Table of electron affinity, ionisation energy and minimum direct gap: films with (100) faces that contain oxygen

The table lists 7 films with (100) faces that contain oxygen with their electron affinity, ionisation energy and minimum direct gap, all calculated with rSCAN in VASP. The crystal structures were relaxed beforehand with r2SCAN, a different method from the one used for these values.

| crystal | crystal structure | film | electron affinity (eV) | ionisation energy (eV) | minimum direct gap (eV) |
|---|---|---|---|---|---|
| BSbO4(100) | I-4 | 4.8 Å | 2.74 | 6.616 | 3.9 |
| HfO2(100) | Pca2_1 | 5.2 Å | 3.21 | 7.789 | 4.6 |
| LaTaSiGeO8(100) | I-4m2 | 10.4 Å | 4.21 | 7.221 | 3.1 |
| ZrSO(100) | P4/nmm | 9.0 Å | 4.32 | 6.246 | 1.9 |
| TiGeO4(100) | P-42_1m | 9.1 Å | 5.85 | 8.320 | 2.5 |
| HfSnO4(100) | Cmmm | 13.4 Å | 5.91 | 7.827 | 2.1 |
| GeO2(100) | rutile | 11.1 Å | 6.10 | 8.862 | 2.8 |

No crystal here has an ionisation energy above that of GeO2(100), which is 8.862 eV, and none has one below that of ZrSO(100), which is 6.246 eV. As a tendency, the crystals with the larger electron affinities are also those with the higher ionisation energies, with some exceptions. One case against the tendency: ZrSO(100) has an electron affinity of 4.32 eV and HfO2(100) one of 3.21 eV, but the ionisation energy of ZrSO(100) (6.246 eV) is lower than that of HfO2(100) (7.789 eV). Averaged over the 3 crystals that contain germanium, the ionisation energy is 8.134 eV. Over the rest it is 7.120 eV.